# A table of surface energy, band gap, mean nearest-neighbour distance and ionisation energy for films with (100) faces that contain phosphorus

For 10 films with (100) faces that contain phosphorus, we calculate the surface energy, band gap, mean nearest-neighbour distance and ionisation energy with r2SCAN, running the calculations in VASP 6.6.1, and collect the results in the table below.

```
crystal         crystal structure    film  surface energy (J/m²)  band gap (eV)  mean nearest-neighbour distance (Å)  ionisation energy (eV)
Al5As3P2(100)               I-4m2   4.0 Å                   0.74           2.41                                 2.33                     6.0
Al2BAsP2(100)                Imm2   3.7 Å                   0.76           2.18                                 2.06                     6.0
Al2AsP(100)                Pmn2_1   9.8 Å                   0.85           2.12                                 2.36                     5.9
AlInAsP(100)               Pmn2_1  10.2 Å                   0.78           1.43                                 2.41                     5.6
AlInP2(100)                 P-4m2  18.0 Å                   0.85           1.38                                 2.43                     5.5
AlGa4As4P(100)               Imm2   6.0 Å                   0.84           0.59                                 2.40                     5.4
Ga5As3P2(100)                Imm2   7.9 Å                   0.78           1.39                                 2.37                     5.4
Ga5As4P(100)                 Imm2   6.0 Å                   0.80           0.55                                 2.40                     5.3
In5Sb3P2(100)                Imm2   6.6 Å                   0.54           0.62                                 2.64                     5.0
Ga5As2P3(100)                  C2   4.4 Å                   1.39           0.29                                 2.53                     4.9
```

The mean ionisation energy reaches 5.7 eV in the 6 crystals that contain aluminium and 5.2 eV in the remaining crystals. Where the band gap is larger, the ionisation energy tends to be higher too. The trend does not hold for Ga5As3P2(100) and AlInP2(100). The band gap of Ga5As3P2(100) (1.39 eV) exceeds that of AlInP2(100) (1.38 eV), while the ionisation energy of Ga5As3P2(100) (5.4 eV) is lower than the 5.5 eV of AlInP2(100).